The values of energy above the bulk, layer spacing, ionisation energy and minimum direct gap in this table are calculated, not measured. They come from HSE06+D3 runs in VASP for 8 sheets that contain sulfur.

| crystal | form | energy above the bulk (J/m²) | layer spacing (Å) | ionisation energy (eV) | minimum direct gap (eV) |
|---|---|---|---|---|---|
| SbS2 | 2 layers | 0.4 | 5.2159 | 5.19 | 2.01 |
| V2Pd3S8 | 3 layers | 0.3 | 6.8478 | 7.39 | 2.40 |
| SiS2 | 3 layers | 0.3 | 6.0025 | 7.02 | 2.93 |
| As2Te2S | 2 layers | 0.3 | 9.6722 | 5.07 | 1.31 |
| Hf2TiSe4S2 | 2 layers | 0.3 | 6.2374 | 6.04 | 0.97 |
| SnS2 | 3 layers | 0.2 | 6.1398 | 7.38 | 2.69 |
| InS | 2 layers | 0.2 | 8.3281 | 6.62 | 2.24 |
| SiS | 2 layers | 0.2 | 7.0795 | 5.44 | 0.98 |

The largest minimum direct gap here is 2.93 eV, for SiS2. The smallest is 0.97 eV, for Hf2TiSe4S2. Sorting by ionisation energy roughly sorts by minimum direct gap in the same direction. The match is not exact. Compare V2Pd3S8 with SiS2. The ionisation energy of V2Pd3S8 is higher, at 7.39 eV versus 7.02 eV. Its minimum direct gap, at 2.40 eV versus 2.93 eV, is smaller all the same.